The table covers 13 crystals of space group Pmn2_1 that contain oxygen. Its columns give the band gap and mean nearest-neighbour distance, computed with r2SCAN in the unnamed code. Mean atomic mass comes from the chemical formula alone. No calculation was needed for it.

```json
[
  {"crystal": "Li3PO4", "mean atomic mass (u)": 14.5, "band gap (eV)": 6.8, "mean nearest-neighbour distance (Å)": 1.6870},
  {"crystal": "Li3VO4", "mean atomic mass (u)": 17.0, "band gap (eV)": 4.4, "mean nearest-neighbour distance (Å)": 1.8024},
  {"crystal": "CdSO4", "mean atomic mass (u)": 34.7, "band gap (eV)": 4.0, "mean nearest-neighbour distance (Å)": 1.6063},
  {"crystal": "SiGeO4", "mean atomic mass (u)": 27.5, "band gap (eV)": 3.9, "mean nearest-neighbour distance (Å)": 1.8081},
  {"crystal": "ScGaO3", "mean atomic mass (u)": 32.5, "band gap (eV)": 3.5, "mean nearest-neighbour distance (Å)": 1.9574},
  {"crystal": "SrTi2PbO6", "mean atomic mass (u)": 48.7, "band gap (eV)": 2.6, "mean nearest-neighbour distance (Å)": 2.0138},
  {"crystal": "TaVO5", "mean atomic mass (u)": 44.6, "band gap (eV)": 2.0, "mean nearest-neighbour distance (Å)": 1.7774},
  {"crystal": "TiV2WO10", "mean atomic mass (u)": 35.3, "band gap (eV)": 1.6, "mean nearest-neighbour distance (Å)": 1.7354},
  {"crystal": "TiWO5", "mean atomic mass (u)": 44.5, "band gap (eV)": 1.5, "mean nearest-neighbour distance (Å)": 1.7955},
  {"crystal": "ScTiO3", "mean atomic mass (u)": 28.2, "band gap (eV)": 0.2, "mean nearest-neighbour distance (Å)": 2.0647},
  {"crystal": "TiNbO4", "mean atomic mass (u)": 34.1, "band gap (eV)": 0.0, "mean nearest-neighbour distance (Å)": 1.9740},
  {"crystal": "TiWO4", "mean atomic mass (u)": 49.3, "band gap (eV)": 0.0, "mean nearest-neighbour distance (Å)": 1.9374},
  {"crystal": "SrIr2PbO6", "mean atomic mass (u)": 77.5, "band gap (eV)": 0.0, "mean nearest-neighbour distance (Å)": 2.1036}
]
```

Take the averages. The 6 crystals that contain titanium come to 1.0 eV in band gap, and the rest to 3.5 eV. On the whole, a crystal with a larger band gap has a lower mean atomic mass. This is a tendency, not a law. Compare SrTi2PbO6 and TiNbO4. SrTi2PbO6 has the larger band gap, 2.6 eV against 0.0 eV. But its mean atomic mass, 48.7 u, is higher than the 34.1 u of TiNbO4.